The table lists the change in volume per atom and distance to the site's neighbours of 15 point defects in crystals that contain silicon, all calculated with PET-OMat-S in UPET.

```
crystal	crystal structure	defect	change in volume (%)	mean distance to neighbours (Å)
SiSn	Cm	25% Ga	-6.185	2.49
SiGe5C2	R3m	B-doped, cell of 32 atoms	-3.412	2.06
Si5Sn	P3m1	As-doped, cell of 24 atoms	-2.033	2.45
NbPt4MoSi6	Pm	Co-doped, cell of 24 atoms	-1.546	2.37
Si13Ge	Cm	3.85% P	-0.752	2.36
HfTaSi	Fmmm	W-doped, cell of 36 atoms	-0.499	3.07
SiC	P6_3mc	2.78% N	-0.387	1.92
Ni2Pd2SiGe3	Pm	25% Mn, +3% biaxial strain in the (001) plane	0.853	2.68
Si4Ge7Sn	P3m1	Bi-doped, cell of 36 atoms	2.298	2.82
SiGe3	P-6m2	12.5% Sb	2.409	2.66
SiB3	Imma	Hg-doped, cell of 64 atoms	3.083	2.26
Ta3Si	Pm-3n	25% Bi	4.282	3.00
HfSi2SnO8	I-4m2	In-doped, cell of 36 atoms	4.391	1.99
Si3SnC4	Amm2	As-doped, cell of 32 atoms	4.392	2.29
TiPdSi2	P2_1/m	25% Sn	7.776	2.90
```

No crystal in the table exceeds TiPdSi2 with 25% Sn in change in volume per atom (7.776 %), and none falls below SiSn with 25% Ga (−6.185 %). The change in volume per atom and the distance to the site's neighbours show no evident connection here.